**Computed formation energy, density and lattice thermal conductivity at 300 K of crystals of three elements**

The table lists 7 crystals of three elements. For each, it gives the formation energy, density and lattice thermal conductivity at 300 K. The values were calculated with PET-OMat-S in UPET.

\begin{tabular}{lrrrr}
\hline
crystal & structure & formation energy (eV/atom) & density (g/cm³) & lattice thermal conductivity at 300 K (W/(m K)) \\
\hline
Cd5Te4Se & R3m & -0.48 & 5.459 & 4.0 \\
In3BiP2 & I-4m2 & -0.09 & 5.566 & 3.9 \\
CuSbS2 & Pnma & -0.25 & 4.881 & 2.5 \\
GaAlP2 & Pmn2\_1 & -0.52 & 3.153 & 38.1 \\
AlB2N3 & I-4m2 & -1.05 & 3.398 & 164.1 \\
GaAlAs2 & Pmn2\_1 & -0.40 & 4.324 & 29.4 \\
TiPtGe & half-Heusler & -0.87 & 9.759 & 21.4 \\
\hline
\end{tabular}

- Lattice thermal conductivity at 300 K and formation energy tended to move in opposite directions. A higher lattice thermal conductivity at 300 K usually came with a lower formation energy.
- Compare In3BiP2 with CuSbS2. The lattice thermal conductivity at 300 K of In3BiP2 was 3.9 W/(m K), that of CuSbS2 was 2.5 W/(m K). The formation energy came to -0.09 eV/atom and -0.25 eV/atom. So the formation energy of In3BiP2 was higher, against the tendency.
- The 3 crystals that contain aluminium had a mean lattice thermal conductivity at 300 K of 77.2 W/(m K). The others averaged 7.9 W/(m K).